# Densities of states near the Fermi level of crystals of two elements

Table of densities of states near the Fermi level, calculated with PW91 in GPAW 26.7.0, covering 17 crystals of two elements. Geometries: taken from a prior relaxation with PBE. The column of mean atomic mass was worked out from the formulae, not calculated.

| crystal | structure | mean atomic mass (u) | DOS within 0.2 eV of the Fermi level (states/eV per atom) |
|---|---|---|---|
| NbW6 | C2/m | 170.8 | 0.39 |
| ReMo | R-3m | 141.1 | 0.92 |
| AuSn4 | Ccce | 134.4 | 0.45 |
| Ag4Bi | Ccce | 128.1 | 0.33 |
| Ag3Sn | Pmmn | 110.6 | 0.28 |
| HfN | rock salt | 96.2 | 0.31 |
| PdGe | P2_13 | 89.5 | 0.30 |
| ZnCd | WC type | 88.9 | 0.32 |
| Nb3Ga | Pm-3n | 87.1 | 1.55 |
| Ta4C5 | I4/m | 87.1 | 0.38 |
| Cu3Sb | Pmmn | 78.1 | 0.31 |
| SiSn | Pmma | 73.4 | 0.15 |
| TiGe2 | Fddd | 64.4 | 0.37 |
| ZrNi5 | F-43m | 64.1 | 1.16 |
| FeCo | CsCl type | 57.4 | 0.72 |
| Al3Cu5 | P-6m2 | 49.8 | 0.25 |
| TiN | rock salt | 30.9 | 0.43 |

The mean atomic mass does not follow the density of states near the Fermi level in any obvious way across these crystals. Of all entries, Nb3Ga shows the highest density of states near the Fermi level (1.55 states/eV per atom) and SiSn the lowest (0.15 states/eV per atom).